Gathered in the table are 11 crystals of space group C2, together with their density, volume per atom and minimum direct gap as calculated with VASP using r2SCAN+D3(BJ).

```
crystal,density (g/cm³),volume per atom (Å³),minimum direct gap (eV)
Si2CO6,3.0,10.2,7.3
B2AsN,3.2,14.4,1.8
TiZnAs2S8,3.2,22.3,0.6
Si3GeC2O4,3.8,10.8,3.0
NaSbP2Se6,4.3,26.5,1.6
ZrTiI8,4.9,39.3,1.3
AgSbP2Se6,5.0,25.6,1.4
TeSeO6,5.0,12.5,3.0
K2Hg3Pb2S8,5.3,28.2,1.3
NbI2O,5.5,27.2,1.1
BiSbTe2Se,6.8,32.4,0.7
```

On the whole, the minimum direct gap and the volume per atom move in opposite directions: where the minimum direct gap is larger, the volume per atom is usually smaller. A counterexample is provided by ZrTiI8, whose minimum direct gap is larger than that of TiZnAs2S8 (1.3 eV against 0.6 eV) while its volume per atom is larger (39.3 Å³ against 22.3 Å³).

These calculations leave open whether each of the crystals can be made, and several of them have so far existed only on paper.